Longitudinal speed of sound, elastic constant C11 and shear modulus of crystals of space group P4mm: calculated values

The table lists the longitudinal speed of sound, elastic constant C11 and shear modulus of 9 crystals of space group P4mm, calculated with SevenNet-l3i5 in SevenNet 0.13.0.

<table>
<tr><th>crystal</th><th>longitudinal speed of sound (km/s)</th><th>C11 (GPa)</th><th>shear modulus (GPa)</th></tr>
<tr><td>Ba2CoNiTe4</td><td>2.9</td><td>63</td><td>12.77</td></tr>
<tr><td>Sr2Cu2SeSF2</td><td>4.3</td><td>114</td><td>26.46</td></tr>
<tr><td>TiPbTeO2</td><td>3.7</td><td>130</td><td>21.54</td></tr>
<tr><td>Ti2SnPb3O9</td><td>3.5</td><td>170</td><td>19.76</td></tr>
<tr><td>AlGaFePd</td><td>5.9</td><td>262</td><td>56.29</td></tr>
<tr><td>MoTeO6</td><td>7.7</td><td>293</td><td>100.05</td></tr>
<tr><td>CoNiCu2</td><td>5.7</td><td>314</td><td>71.06</td></tr>
<tr><td>CoNiPtRu3</td><td>5.1</td><td>386</td><td>72.31</td></tr>
<tr><td>ZrHf2TiN4</td><td>6.5</td><td>418</td><td>123.17</td></tr>
</table>

Sorting by shear modulus shows a tendency: a higher shear modulus is usually paired with a higher longitudinal speed of sound. One exception is CoNiPtRu3 against AlGaFePd: CoNiPtRu3 has the higher shear modulus (72.31 GPa against 56.29 GPa), yet its longitudinal speed of sound is lower (5.1 km/s against 5.9 km/s). Of all entries, MoTeO6 has the highest longitudinal speed of sound (7.7 km/s). The lowest belongs to Ba2CoNiTe4 (2.9 km/s).